Point defects in crystals that contain scandium: outward shift of the neighbours, maximum shift of a host atom and defect formation energy

For 9 point defects in crystals that contain scandium, the outward shift of the neighbours, maximum shift of a host atom and defect formation energy were calculated with MACE-MPA-0+D3(BJ) in MACE and are given below.

<table>
<tr><th>crystal</th><th>crystal structure</th><th>defect</th><th>mean outward shift of neighbours (Å)</th><th>max. shift of a host atom (Å)</th><th>defect formation energy (eV)</th></tr>
<tr><td>ScInO3</td><td>R32</td><td>Sc-on-In antisite, cell of 40 atoms</td><td>-0.05</td><td>0.076</td><td>-4.95</td></tr>
<tr><td>Sc3In2N5</td><td>R-3m</td><td>Sc-on-In antisite, cell of 30 atoms</td><td>-0.04</td><td>0.044</td><td>-4.76</td></tr>
<tr><td>ScAl2In3N6</td><td>P3m1</td><td>N vacancy (site 6 of 6), cell of 35 atoms</td><td>-0.17</td><td>0.191</td><td>0.70</td></tr>
<tr><td>YSc2N3</td><td>Pmmm</td><td>Y-on-Sc antisite (site 2 of 3), cell of 24 atoms</td><td>0.06</td><td>0.068</td><td>0.87</td></tr>
<tr><td>Sc3Al2N5</td><td>C2/m</td><td>Al-on-Sc antisite (site 1 of 2), cell of 30 atoms</td><td>-0.07</td><td>0.082</td><td>1.57</td></tr>
<tr><td>Sc2Si2O7</td><td>C2/m</td><td>Sc-on-Si antisite, cell of 33 atoms</td><td>0.26</td><td>0.411</td><td>1.76</td></tr>
<tr><td>Sc3AlInN5</td><td>Cm</td><td>N vacancy (site 3 of 5), cell of 29 atoms</td><td>0.09</td><td>0.237</td><td>2.92</td></tr>
<tr><td>Sc2TeSe2</td><td>R3m</td><td>Se vacancy (6-fold site), −1% biaxial strain in the (0001) plane, cell of 34 atoms</td><td>0.09</td><td>0.121</td><td>4.22</td></tr>
<tr><td>Sc4SnO8</td><td>C2/m</td><td>O vacancy (next to 1 Sc and 2 Sn), cell of 25 atoms</td><td>-0.08</td><td>0.362</td><td>5.06</td></tr>
</table>

The Sc-on-Si antisite in Sc2Si2O7 marks the upper end of the maximum shift of a host atom range with 0.411 Å, and the Sc-on-In antisite in Sc3In2N5 the lower end with 0.044 Å. A higher defect formation energy mostly goes with a larger maximum shift of a host atom. The trend does not hold for the Al-on-Sc antisite in Sc3Al2N5 compared with the N vacancy in ScAl2In3N6. With a defect formation energy of 1.57 eV against 0.70 eV, the Al-on-Sc antisite in Sc3Al2N5 still has the smaller maximum shift of a host atom, 0.082 Å against 0.191 Å. Of the entries, 3 contain oxygen. Their mean maximum shift of a host atom is 0.283 Å, compared with 0.124 Å for the remainder.

Charge state: neutral. Reservoir for exchanged atoms: the pure elements.